The maximum shift of a host atom and outward shift of the neighbours of point defects in crystals that contain arsenic

For 11 point defects in crystals that contain arsenic, the maximum shift of a host atom and outward shift of the neighbours were calculated with PBEsol, using Quantum ESPRESSO 7.5. The table collects the results.

| crystal | crystal structure | defect | max. shift of a host atom (Å) | mean outward shift of neighbours (Å) |
|---|---|---|---|---|
| Al3SbAs2 | P3m1 | As vacancy (site 1 of 2), cell of 23 atoms | 1.06 | -0.37 |
| Al2SbAs | R3m | Sb vacancy, cell of 27 atoms | 0.63 | -0.31 |
| Ga2In2AsP3 | R3m | Ga vacancy (next to 4 P), cell of 31 atoms | 0.52 | -0.18 |
| Al2AsP | R3m | As vacancy, +4.5% biaxial strain in the (0001) plane, cell of 27 atoms | 0.47 | -0.15 |
| Ga2AsN | P3m1 | As vacancy, cell of 35 atoms | 0.45 | -0.40 |
| In4Sb3As | P-43m | As vacancy, cell of 31 atoms | 0.31 | -0.31 |
| Al3BAs2P2 | P3m1 | P vacancy (next to 4 Al), cell of 31 atoms | 0.29 | -0.19 |
| BaZnAsF | P4/nmm | As vacancy, cell of 31 atoms | 0.16 | -0.16 |
| CaAuAs | P6_3/mmc | As vacancy, cell of 23 atoms | 0.15 | -0.15 |
| Al6GaSb2As5 | R3m | As-on-Sb antisite (next to 4 Al), cell of 42 atoms | 0.14 | -0.14 |
| Al2Ga2As3P | Cm | As-on-P antisite, cell of 32 atoms | 0.07 | 0.07 |

Crystals with a larger outward shift of the neighbours mostly have a smaller maximum shift of a host atom. Compare the As vacancy in Al2AsP with the P vacancy in Al3BAs2P2: a larger outward shift of the neighbours for the As vacancy in Al2AsP (-0.15 Å against -0.19 Å) comes with a larger maximum shift of a host atom (0.47 Å against 0.29 Å).

The trend also fails for the Sb vacancy in Al2SbAs relative to the As vacancy in Ga2AsN. Although its outward shift of the neighbours is larger (-0.31 Å versus -0.40 Å), the Sb vacancy in Al2SbAs has a maximum shift of a host atom of 0.63 Å, which is larger than the 0.45 Å of the As vacancy in Ga2AsN. The As vacancy in Al3SbAs2 has the largest maximum shift of a host atom in the table, 1.06 Å, and the As-on-P antisite in Al2Ga2As3P has the smallest, at 0.07 Å.